Crystals that contain lithium compared by mean nearest-neighbour distance, minimum direct gap and formation energy

This table gives calculated values of the mean nearest-neighbour distance, minimum direct gap and formation energy for 10 crystals that contain lithium, obtained with optB88-vdW in SIESTA. The mean atomic mass is obtained from the formula alone and is not an outcome of the calculations.

```
crystal     structure  mean nearest-neighbour distance (Å)  mean atomic mass (u)  minimum direct gap (eV)  formation energy (eV/atom)
LiAlO2            R3m                                1.903                 16.48                      5.4                       -3.00
NaLiTaNbO6         C2                                2.011                 39.98                      3.8                       -2.85
Li5AgSO2       P4/mmm                                2.049                 22.96                      2.6                       -1.60
LiScH2F2          R3m                                2.073                 15.32                      3.1                       -2.14
LiLaH2F2          R3m                                2.092                 30.98                      2.7                       -2.25
LiLuH2F2          R3m                                2.180                 36.99                      3.9                       -2.15
LiYH2F2           R3m                                2.225                 22.64                      3.5                       -2.20
NaLiAl2S4      C222_1                                2.354                 26.52                      3.4                       -1.47
NaLiAl2Se4     C222_1                                2.485                 49.97                      2.5                       -1.16
LiBiCl4          C2/m                                2.636                 59.62                      2.7                       -1.65
```

There is a general tendency for the minimum direct gap to be smaller where the formation energy is higher. The tendency does not hold for NaLiAl2S4 and LiLaH2F2. The formation energy of NaLiAl2S4, -1.47 eV/atom, is higher than that of LiLaH2F2, -2.25 eV/atom, but its minimum direct gap, 3.4 eV, is larger than the 2.7 eV of LiLaH2F2. Among the 3 crystals that contain oxygen, the formation energy averages -2.48 eV/atom, and among the others it averages -1.86 eV/atom.

These calculations say nothing about whether each crystal can be made. Some of the crystals exist only on paper.